All density and formation energy values in the following table come from MACE-MPA-0+D3(BJ) calculations in MACE 0.3.16. The table covers 9 crystals that contain sulfur.

| crystal | structure | density (g/cm³) | formation energy (eV/atom) |
|---|---|---|---|
| K8SeS3 | Pm-3m | 2.002 | -1.17 |
| Zn2SeS | I-42m | 4.758 | -0.77 |
| Cu2WSe2S2 | Fmm2 | 5.727 | -0.35 |
| CdHgS2 | Ima2 | 6.089 | -0.44 |
| Ga3InSe2S2 | P3m1 | 4.591 | -0.62 |
| Mg2SnS3 | Immm | 3.698 | -1.15 |
| Bi2SeS2 | P2/m | 7.043 | -0.48 |
| Cs2S3 | Cmc2_1 | 3.500 | -0.97 |
| CdBiS2Cl | Pnma | 5.944 | -0.81 |

The formation energy ranges from -1.17 eV/atom for K8SeS3 up to -0.35 eV/atom for Cu2WSe2S2. I see a tendency for density and formation energy to go up together, with some exceptions. Among the exceptions I count Bi2SeS2 and Cu2WSe2S2. Here the crystal with the higher density, Bi2SeS2 (7.043 g/cm³ against 5.727 g/cm³), has the lower formation energy (-0.48 eV/atom against -0.35 eV/atom).